For 9 crystals of four elements, the formation energies were calculated with PBEsol using VASP, and the results are collected in the following table. Of the quantities in the table, the mean atomic mass is the one that follows from the formula rather than from a calculation.

```
crystal      structure  formation energy (eV/atom)  mean atomic mass (u)
Na3LuY2S6         C2/m                       -1.88                  51.2
Y2Sc2InN5         I4mm                       -1.49                  45.3
ZrTiCo2P2        P-4m2                       -1.06                  53.2
Ti2AlTlS6         Pmm2                       -0.88                  51.9
Al6Co2NiRu3      P-3m1                       -0.67                  53.5
MgPb4TeSe4         R3m                       -0.61                 129.7
Pd3PtGe2Sn2         Pm                       -0.54                 112.1
BaIn2AgPd         I4mm                       -0.42                 116.3
AlIn2AsN2           Cm                       -0.20                  59.9
```

- The mean atomic mass and the formation energy broadly rise together. Where the mean atomic mass is higher, the formation energy is usually higher too.
- The trend does not hold for every pair. For MgPb4TeSe4 the mean atomic mass is 129.7 u, higher than the 59.9 u of AlIn2AsN2, but the formation energy of MgPb4TeSe4 is -0.61 eV/atom, which is lower than the -0.20 eV/atom found for AlIn2AsN2.
- Comparing Na3LuY2S6 with Ti2AlTlS6 is instructive here: their mean atomic mass differs only slightly, 51.2 u against 51.9 u, while their formation energy is clearly different, -1.88 eV/atom against -0.88 eV/atom.
- The two ends of the range in formation energy are marked by AlIn2AsN2, with -0.20 eV/atom, and by Na3LuY2S6, with -1.88 eV/atom.